Electron affinity and minimum direct gap of films with (010) faces

The table lists electron affinity and minimum direct gap for 8 films with (010) faces. All values were calculated with AM05 in SIESTA. Structures come from an earlier relaxation with r2SCAN.

```
crystal,crystal structure,film,electron affinity (eV),minimum direct gap (eV)
OsP2(010),Pnnm,14.7 Å,4.74,0.603
ZnSiAsP(010),Cc,11.6 Å,4.39,1.093
Pb3TeSe2(010),C2/c,19.8 Å,4.14,0.446
Al4GaSb5(010),Imm2,10.9 Å,3.98,1.254
Ge2Sb2Te5(010),Cm,6.0 Å,3.74,0.722
ZrTiO4(010),P2_1/m,7.7 Å,3.49,3.730
Si2Ge3Sn(010),Imm2,"6.1 Å, H-capped",3.05,1.206
Y2Si2O7(010),P2_1/c,5.4 Å,1.97,3.898
```

The table shows a tendency: a larger minimum direct gap goes mostly with a smaller electron affinity. OsP2(010) and Pb3TeSe2(010) go against this. OsP2(010) has the larger minimum direct gap (0.603 eV against 0.446 eV), yet its electron affinity is larger: 4.74 eV against 4.14 eV.

Averaged over the 3 crystals that contain silicon, the electron affinity comes to 3.14 eV. Over the others it comes to 4.02 eV. The electron affinity ranges from 1.97 eV for Y2Si2O7(010) to 4.74 eV for OsP2(010).